**Calculated density and lattice parameter a of crystals of space group P-3m1**

For 12 crystals of space group P-3m1, the density and lattice parameter a have been calculated with PW91, using Quantum ESPRESSO 7.5. The results are collected in the table below. It should be stated that the mean atomic mass follows from the formula alone and is not a calculated quantity.

```
crystal   density (g/cm³)   a (Å)  mean atomic mass (u)
RuOs                 17.2  2.7421                145.65
Lu2O3                10.6  3.5368                 79.59
HfNb2CN2              9.9  3.1840                 67.39
Zr2HfCN2              9.0  3.2694                 66.83
NbMoN2                8.6  2.8967                 54.22
Al2Ru3Si              8.1  4.2014                 64.21
ZrNb2N3               7.9  3.1635                 53.18
Sb2O3                 6.7  3.8177                 58.30
La2O3                 6.5  3.9414                 65.16
Y2O3                  5.5  3.6650                 45.16
SrAl2Ge2              4.1  4.2583                 57.37
SrAl2Si2              2.9  4.2055                 39.55
```

A larger lattice parameter a is, for the most part, accompanied by a lower density. One departure from the trend concerns Lu2O3 and NbMoN2. With a lattice parameter a of 3.5368 Å, Lu2O3 lies above NbMoN2 at 2.8967 Å, but its density, 10.6 g/cm³, is higher than that of NbMoN2, 8.6 g/cm³. It is generally the case that PW91 gives slightly larger volumes than measured, and hence slightly low densities.